## Minimum direct gap and mean nearest-neighbour distance computed for crystals of space group P-3m1 that contain oxygen

This file covers 10 crystals of space group P-3m1 that contain oxygen. Their minimum direct gap and mean nearest-neighbour distance are results of calculations with WC in Quantum ESPRESSO, not measured values.

| crystal | minimum direct gap (eV) | mean nearest-neighbour distance (Å) |
|---|---|---|
| AlGaCu2O4 | 2.1 | 1.876 |
| ScGaCu2O4 | 1.5 | 1.883 |
| AlInCu2O4 | 1.3 | 1.893 |
| GaInCu2O4 | 1.0 | 1.898 |
| Lu2O3 | 4.3 | 2.181 |
| Y2O3 | 4.5 | 2.259 |
| La2O3 | 3.9 | 2.423 |
| Ca3SeO2 | 1.6 | 2.522 |
| Sr3SeO2 | 1.8 | 2.691 |
| Ba3SeO2 | 1.6 | 2.872 |

In this table, the mean nearest-neighbour distance and the minimum direct gap show no clear relation. Along the series Ca3SeO2 2.522 Å, Sr3SeO2 2.691 Å, Ba3SeO2 2.872 Å, in which one element is replaced by the next one down its group, the mean nearest-neighbour distance increases at each step. Of the crystals listed, Ba3SeO2 has the largest mean nearest-neighbour distance (2.872 Å) and AlGaCu2O4 the smallest (1.876 Å).